For 9 crystals of space group Fm-3m, we calculated the density, shear modulus, bulk modulus and mean nearest-neighbour distance. The calculations used EAM and were carried out in LAMMPS.

| crystal | density (g/cm³) | shear modulus (GPa) | bulk modulus (GPa) | mean nearest-neighbour distance (Å) |
|---|---|---|---|---|
| Cu6AuPd | 11.002 | 27 | 113 | 2.63 |
| Cu7Pd | 9.338 | 35 | 126 | 2.59 |
| CuAu7 | 18.282 | 32 | 165 | 2.85 |
| NiAu7 | 18.285 | 33 | 169 | 2.85 |
| Au7Pd | 18.475 | 30 | 171 | 2.87 |
| AlPd7 | 10.731 | 46 | 173 | 2.76 |
| FeAu7 | 18.369 | 39 | 178 | 2.84 |
| Fe3Mo | 8.783 | 88 | 208 | 2.53 |
| FeW3 | 16.944 | 126 | 253 | 2.68 |

FeW3 has the highest shear modulus in the table. The lowest belongs to Cu6AuPd. The bulk modulus and the shear modulus mostly move together. A higher bulk modulus usually comes with a higher shear modulus. Compare Au7Pd with Cu7Pd. The bulk modulus is 171 GPa for Au7Pd and 126 GPa for Cu7Pd. The shear modulus is 30 GPa for Au7Pd and 35 GPa for Cu7Pd. So Au7Pd has the higher bulk modulus but the lower shear modulus. Split the table in two. The 3 crystals that contain iron average 84 GPa in shear modulus, and the remaining ones average 34 GPa.